We calculated the surface energy and work function of 7 films with (0001) faces with PBEsol in GPAW 26.7.0 with local orbitals, and the table summarizes the results.

```json
[
  {"crystal": "Na3Bi(0001)", "crystal structure": "P6_3/mmc", "film": "19.3 Å", "surface energy (J/m²)": 0.28, "work function (eV)": 2.822},
  {"crystal": "InCu3O2(0001)", "crystal structure": "R-3m", "film": "9.7 Å", "surface energy (J/m²)": 0.33, "work function (eV)": 4.447},
  {"crystal": "Te(0001)", "crystal structure": "P3_221", "film": "4.0 Å", "surface energy (J/m²)": 0.74, "work function (eV)": 3.950},
  {"crystal": "NbGe2(0001)", "crystal structure": "P6_222", "film": "4.5 Å", "surface energy (J/m²)": 1.90, "work function (eV)": 4.447},
  {"crystal": "Ti2O3(0001)", "crystal structure": "R-3c", "film": "9.3 Å", "surface energy (J/m²)": 1.96, "work function (eV)": 3.063},
  {"crystal": "Rh3Si2(0001)", "crystal structure": "P-3m1", "film": "15.1 Å", "surface energy (J/m²)": 1.98, "work function (eV)": 4.773},
  {"crystal": "Mn3Ge(0001)", "crystal structure": "P6_3/mmc", "film": "4.1 Å", "surface energy (J/m²)": 2.03, "work function (eV)": 4.811}
]
```

Crystals with a larger work function mostly have a higher surface energy as well, though this is a tendency and not a strict rule. Compare InCu3O2(0001) with Ti2O3(0001). Although InCu3O2(0001) has the larger work function (4.447 eV versus 3.063 eV), its surface energy of 0.33 J/m² is lower than the 1.96 J/m² of Ti2O3(0001). The work function ranges from 2.822 eV for Na3Bi(0001) to 4.811 eV for Mn3Ge(0001).